**A table of crystals of space group I-4m2 that contain selenium with their lattice parameter a and formation energy**

Calculations with PBEsol+D3 in SIESTA 5.4.2 supply the lattice parameter a and formation energy of 8 crystals of space group I-4m2 that contain selenium, and these values make up the table below. It should be kept in mind that the mean atomic mass follows from the formula alone and is not a computed result.

| crystal | a (Å) | mean atomic mass (u) | formation energy (eV/atom) |
|---|---|---|---|
| Zn2HgSe2S | 4.00 | 86.9 | -0.51 |
| Hg5TeSe4 | 4.41 | 144.6 | -0.17 |
| Mg2HgSe2S | 4.22 | 73.2 | -0.97 |
| Mg2HgTe2Se | 4.51 | 97.2 | -0.67 |
| Cd2HgTe2Se | 4.51 | 126.6 | -0.27 |
| Zn2HgTe2Se | 4.31 | 110.9 | -0.22 |
| Cd5TeSe2S2 | 4.26 | 91.2 | -0.52 |
| Cd2HgSe2S | 4.23 | 102.6 | -0.47 |

A comparison of Mg2HgSe2S and Cd2HgSe2S is instructive. Their lattice parameters a nearly coincide, at 4.22 Å and 4.23 Å, while their mean atomic masses are 73.2 u and 102.6 u. A general tendency may be observed here: the larger the lattice parameter a, the higher, as a rule, the mean atomic mass.

The tendency does not hold in every case. Compare Mg2HgTe2Se and Zn2HgTe2Se: the former has the larger lattice parameter a (4.51 Å against 4.31 Å), but its mean atomic mass is lower (97.2 u against 110.9 u). Grouping the table, we obtain a mean lattice parameter a of 4.18 Å for the 4 crystals that contain sulfur and of 4.43 Å for all others.